For 8 crystals of three elements, I calculated the mean nearest-neighbour distance, formation energy and effective hole mass with r2SCAN in VASP. The results are in the table below.

| crystal | structure | mean nearest-neighbour distance (Å) | formation energy (eV/atom) | hole mass (mₑ) |
|---|---|---|---|---|
| MgZn3O4 | Amm2 | 1.944 | −1.95 | 0.7 |
| ScBO3 | R-3c | 1.530 | −3.31 | 1.7 |
| Al5In3As8 | P3m1 | 2.497 | −0.51 | 0.3 |
| NbFeSb | half-Heusler | 2.565 | −0.25 | 0.9 |
| HfRhAs | half-Heusler | 2.614 | −1.09 | 0.2 |
| HfTiO4 | P2_12_12 | 1.956 | −3.61 | 1.7 |
| Sr3As2O8 | R-3m | 1.874 | −2.55 | 2.2 |
| RbTaN2 | R-3m | 2.323 | −0.94 | 0.4 |

Crystals with a larger mean nearest-neighbour distance tend, on the whole, to have a higher formation energy as well. An exception can be seen in HfRhAs, whose mean nearest-neighbour distance (2.614 Å) is larger than that of Al5In3As8 (2.497 Å), while its formation energy (−1.09 eV/atom) is lower than that of Al5In3As8 (−0.51 eV/atom). Likewise, HfTiO4 has a larger mean nearest-neighbour distance than Sr3As2O8, at 1.956 Å against 1.874 Å, but a lower formation energy, at −3.61 eV/atom against −2.55 eV/atom. For MgZn3O4 and HfTiO4, the mean nearest-neighbour distance hardly differs (1.944 Å against 1.956 Å), while the formation energy differs clearly (−1.95 eV/atom against −3.61 eV/atom). Averaged over the 4 crystals that contain oxygen, the formation energy is −2.85 eV/atom. For the remaining crystals it is −0.70 eV/atom.